### Crystals of space group P3m1 that contain selenium compared by lattice parameter a, maximum atomic spin moment and density

Each of the 10 crystals of space group P3m1 that contain selenium in the table has its lattice parameter a, maximum atomic spin moment and density listed, as calculated with rev-vdW-DF2 in VASP.

| crystal | a (Å) | max. spin moment of an atom (μB) | density (g/cm³) |
|---|---|---|---|
| VMo3SeS7 | 3.18 | 0.688 | 4.9 |
| V3WTe2Se6 | 3.37 | 0.879 | 6.9 |
| VMo3Te3Se5 | 3.40 | 0.794 | 7.0 |
| VW3Te4Se4 | 3.42 | 0.802 | 8.7 |
| Re2W2Te7Se | 3.54 | 0.515 | 9.6 |
| VPt2Se3S3 | 3.57 | 1.268 | 7.3 |
| TiVPtSe6 | 3.59 | 1.260 | 6.7 |
| HfVPtSe6 | 3.66 | 1.361 | 7.5 |
| ZrVPtSe6 | 3.67 | 1.366 | 6.8 |
| Zr2HfVSe8 | 3.68 | 1.293 | 6.1 |

There is a tendency for the lattice parameter a to be larger in crystals whose maximum atomic spin moment is larger. Compare V3WTe2Se6 with Re2W2Te7Se. With 0.879 μB, V3WTe2Se6 has a larger maximum atomic spin moment than Re2W2Te7Se (0.515 μB), and still its lattice parameter a of 3.37 Å is smaller than that of Re2W2Te7Se, which is 3.54 Å.